## Volume per atom, minimum direct gap and density for a set of crystals that contain aluminium

I run PBEsol calculations in CP2K for 12 crystals that contain aluminium, and the table shows the resulting volume per atom, minimum direct gap and density. The mean atomic mass is taken from the formula, not from the calculations.

```json
[
  {"crystal": "AlBO3", "structure": "R-3c", "volume per atom (Å³)": 8.1, "minimum direct gap (eV)": 5.8, "density (g/cm³)": 3.5, "mean atomic mass (u)": 17},
  {"crystal": "LaLuAl2O6", "structure": "R32", "volume per atom (Å³)": 10.5, "minimum direct gap (eV)": 5.0, "density (g/cm³)": 7.3, "mean atomic mass (u)": 46},
  {"crystal": "Al3GaO6", "structure": "R-3", "volume per atom (Å³)": 9.6, "minimum direct gap (eV)": 4.5, "density (g/cm³)": 4.3, "mean atomic mass (u)": 25},
  {"crystal": "LaAlO3", "structure": "Imma", "volume per atom (Å³)": 11.0, "minimum direct gap (eV)": 3.6, "density (g/cm³)": 6.5, "mean atomic mass (u)": 43},
  {"crystal": "La2ScAlO6", "structure": "P4/mmm", "volume per atom (Å³)": 12.0, "minimum direct gap (eV)": 2.7, "density (g/cm³)": 6.2, "mean atomic mass (u)": 45},
  {"crystal": "Sc2AlInN4", "structure": "P2/m", "volume per atom (Å³)": 11.0, "minimum direct gap (eV)": 1.5, "density (g/cm³)": 5.4, "mean atomic mass (u)": 36},
  {"crystal": "Al3GaAs2P2", "structure": "Fmm2", "volume per atom (Å³)": 22.0, "minimum direct gap (eV)": 1.4, "density (g/cm³)": 3.4, "mean atomic mass (u)": 45},
  {"crystal": "AlGa2InP4", "structure": "R3m", "volume per atom (Å³)": 21.8, "minimum direct gap (eV)": 1.1, "density (g/cm³)": 3.9, "mean atomic mass (u)": 51},
  {"crystal": "AlGaInP3", "structure": "P3m1", "volume per atom (Å³)": 22.2, "minimum direct gap (eV)": 1.0, "density (g/cm³)": 3.8, "mean atomic mass (u)": 51},
  {"crystal": "VAlO4", "structure": "I-4m2", "volume per atom (Å³)": 10.2, "minimum direct gap (eV)": 0.8, "density (g/cm³)": 3.9, "mean atomic mass (u)": 24},
  {"crystal": "Al2BAs2P", "structure": "P3m1", "volume per atom (Å³)": 19.4, "minimum direct gap (eV)": 0.5, "density (g/cm³)": 3.5, "mean atomic mass (u)": 41},
  {"crystal": "AlIn3N4", "structure": "P-43m", "volume per atom (Å³)": 14.3, "minimum direct gap (eV)": 0.5, "density (g/cm³)": 6.2, "mean atomic mass (u)": 53}
]
```

The volume per atom ranges from 8.1 Å³ for AlBO3 up to 22.2 Å³ for AlGaInP3. On the whole, the mean atomic mass rises with the volume per atom: where the volume per atom is larger, the mean atomic mass tends to be higher too. Al2BAs2P and LaLuAl2O6 go against this: Al2BAs2P has the larger volume per atom (19.4 Å³ against 10.5 Å³), yet its mean atomic mass is lower, 41 u against 46 u. One more counterexample involves AlIn3N4 and Al3GaAs2P2. For AlIn3N4 the volume per atom is 14.3 Å³, and for Al3GaAs2P2 it is 22.0 Å³, so Al3GaAs2P2 has the larger volume per atom, but the mean atomic mass of Al3GaAs2P2 (45 u) is lower than that of AlIn3N4 (53 u).